For 8 crystals that contain mercury, the table gives the formation energy, Fermi velocity and volume per atom as we calculate them with PBE+D3(BJ), using CP2K 2026.2. Unlike the other columns, the mean atomic mass follows directly from the formula.

| crystal | structure | formation energy (eV/atom) | mean Fermi velocity (×10⁵ m/s) | volume per atom (Å³) | mean atomic mass (u) |
|---|---|---|---|---|---|
| Ag2HgSi | F-43m | 0.33 | 7.471 | 18.1 | 111.10 |
| Ag2HgGe | F-43m | 0.20 | 8.586 | 18.9 | 122.24 |
| Hg2PBr | R-3m | -0.05 | 6.412 | 23.9 | 128.01 |
| Ag2HgSn | F-43m | 0.13 | 10.161 | 20.8 | 133.76 |
| Hg2AsBr | P3m1 | -0.10 | 6.510 | 27.9 | 139.00 |
| HgCdTe2 | P-6m2 | -0.08 | 3.540 | 34.3 | 142.05 |
| Hg2AsI | P3m1 | -0.08 | 6.434 | 29.8 | 150.75 |
| InHg2 | I4/mmm | -0.02 | 12.497 | 25.3 | 172.00 |

In most cases, a higher formation energy goes with a smaller volume per atom. The tendency does not hold for HgCdTe2 and Hg2AsBr. Although HgCdTe2 has the higher formation energy of the two, -0.08 eV/atom against -0.10 eV/atom, its volume per atom of 34.3 Å³ is larger than the 27.9 Å³ of Hg2AsBr.

For the remaining crystals the mean volume per atom is 28.2 Å³, while for the 3 that contain silver it is 19.3 Å³. The volume per atom is largest for HgCdTe2, at 34.3 Å³, and smallest for Ag2HgSi, at 18.1 Å³. With one element moving down its group, the volume per atom rises each time, as the series Ag2HgSi 18.1 Å³, Ag2HgGe 18.9 Å³, Ag2HgSn 20.8 Å³ shows.